**Table of calculated volume per atom and formation energy: crystals that contain molybdenum**

We calculate the volume per atom and formation energy of 15 crystals that contain molybdenum with LDA, using VASP 6.6.1, and collect the values in the table below.

| crystal | volume per atom (Å³) | formation energy (eV/atom) |
|---|---|---|
| Mo3Sb7 (Im-3m) | 21.403 | −0.07 |
| Al6CuRuMo (I4mm) | 16.467 | −0.05 |
| Cu2Mo (P6/mmm) | 12.295 | 0.23 |
| WMo (Cmmm) | 15.255 | 0.00 |
| Mo3Sn (Pm-3n) | 16.009 | 0.01 |
| Mn3PdIrMo3 (Pm) | 13.073 | 0.00 |
| Mo3Si (Pm-3n) | 14.187 | −0.37 |
| MoAsF (R3m) | 15.585 | −0.99 |
| TaW2Mo2 (I4/mmm) | 15.639 | −0.08 |
| HfRu2MoN2 (P4mm) | 12.137 | −0.05 |
| Ta2HgMo (Heusler) | 17.186 | 0.27 |
| CoMo2 (fluorite) | 14.897 | 0.61 |
| Mn3PtIrMo3 (Pm) | 13.126 | −0.09 |
| W2MoGe6 (C222) | 14.664 | −0.04 |
| W2MoSi5Ge (C2) | 13.404 | −0.35 |

The volume per atom ranges from 12.137 Å³ for HfRu2MoN2 to 21.403 Å³ for Mo3Sb7. Across these crystals, knowing the volume per atom tells little about the formation energy. The volume per atom hardly separates MoAsF (15.585 Å³) from TaW2Mo2 (15.639 Å³), while the formation energy does: −0.99 eV/atom against −0.08 eV/atom.